**Current results on Fermi velocities for crystals of three elements**

In this round I calculated Fermi velocities for 13 crystals of three elements using VASP with PBE+rVV10L, and I list the values here. The crystal structures used here had already been relaxed with PBEsol before I ran these calculations. Unlike the other columns, the mean atomic mass needs no calculation beyond the formula.

```
crystal,structure,mean Fermi velocity (×10⁵ m/s),mean atomic mass (u)
WMoN2,P-3m1,7.444,76.95
WSiC2,R3m,3.421,58.99
MgNi2Sn,Heusler,6.597,65.10
PtTeS,P3m1,4.916,118.25
PdPtS2,P-3m1,3.902,91.41
NiPtS2,P-3m1,3.400,79.47
Mn2AlCu,Pmmm,3.190,50.10
Si2GeC,R3m,8.236,35.20
FeNiTe2,P-3m1,3.039,92.43
CrAlMo,I4mm,2.795,58.31
Ta2CoRu,P4/mmm,2.870,130.48
CuPtS2,P-3m1,5.228,80.69
Ni2BiAs,P-6m2,5.622,100.32
```

Knowing the mean atomic mass of a crystal here tells me little about its Fermi velocity. Si2GeC comes out with the highest Fermi velocity in the table, 8.236 ×10⁵ m/s, while the lowest Fermi velocity, 2.795 ×10⁵ m/s, belongs to CrAlMo.